Comparison of density and lattice parameter a across crystals of space group P4/nmm that contain tellurium

The table below lists the density and lattice parameter a of 18 crystals of space group P4/nmm that contain tellurium, all calculated with PET-OMat-S in UPET 0.3.1.

<table>
<tr><th>crystal</th><th>density (g/cm³)</th><th>a (Å)</th></tr>
<tr><td>ThBiTe</td><td>9.98</td><td>4.5357</td></tr>
<tr><td>ThSbTe</td><td>8.83</td><td>4.4519</td></tr>
<tr><td>ThInTe</td><td>8.73</td><td>4.3563</td></tr>
<tr><td>ThAsTe</td><td>8.72</td><td>4.3090</td></tr>
<tr><td>CuBiTeO</td><td>8.65</td><td>4.0393</td></tr>
<tr><td>ZrSnTe</td><td>7.56</td><td>4.0983</td></tr>
<tr><td>SmSbTe</td><td>7.52</td><td>4.3291</td></tr>
<tr><td>ZrGeTe</td><td>7.35</td><td>3.8976</td></tr>
<tr><td>SnPbTe2</td><td>7.05</td><td>4.5904</td></tr>
<tr><td>SmPTe</td><td>6.84</td><td>4.0406</td></tr>
<tr><td>LaSbTe</td><td>6.84</td><td>4.4201</td></tr>
<tr><td>Cd2TeSe</td><td>6.77</td><td>4.2187</td></tr>
<tr><td>GeTe</td><td>6.16</td><td>4.2426</td></tr>
<tr><td>Sn2TeSe</td><td>6.07</td><td>4.4160</td></tr>
<tr><td>ZrSiTe</td><td>5.84</td><td>3.7069</td></tr>
<tr><td>NaCuTe</td><td>5.17</td><td>4.3981</td></tr>
<tr><td>KCuTe</td><td>4.62</td><td>4.6141</td></tr>
<tr><td>KLiTe</td><td>3.16</td><td>4.8513</td></tr>
</table>

The table shows no clear relationship between the density and the lattice parameter a. Of the crystals in the table, 4 contain thorium. Their mean density is 9.07 g/cm³, while that of the others is 6.40 g/cm³. In this set, KLiTe has the lowest density, at 3.16 g/cm³, and ThBiTe the highest density, at 9.98 g/cm³. The series ZrSiTe 5.84 g/cm³, ZrGeTe 7.35 g/cm³, ZrSnTe 7.56 g/cm³ changes a single element down a group, and the density rises with each step.